## Computed data for crystals of three elements: densities of states near the Fermi level

We calculated the densities of states near the Fermi level of 11 crystals of three elements with WC in GPAW. The table collects the results. Before the calculations, each structure was relaxed with r2SCAN. Mean atomic masses are obtained from the formulas alone and are not results of the calculations.

```
crystal            mean atomic mass (u)  DOS within 0.2 eV of the Fermi level (states/eV per atom)
In2Ni3Sb2 (C2/m)                     93                                                       0.41
NiTeSe (P3m1)                        88                                                       0.49
Ca4InBi (P4mm)                       81                                                       0.74
Si5Sn2Pb (Cmm2)                      73                                                       0.08
NbMoC (P4/nmm)                       67                                                       0.52
NbAlCo2 (Heusler)                    59                                                       0.32
Ca4SnAs (I4mm)                       59                                                       0.93
Cu3SbS4 (I-42m)                      55                                                       0.20
ZrTiC (R3m)                          50                                                       0.56
TiNb2Si6 (C222)                      45                                                       0.26
TiVN2 (R-3m)                         32                                                       0.56
```

Of all entries, Ca4SnAs has the highest density of states near the Fermi level and Si5Sn2Pb the lowest density of states near the Fermi level, with 0.93 states/eV per atom and 0.08 states/eV per atom. The mean atomic mass and the density of states near the Fermi level show no clear relation in this table.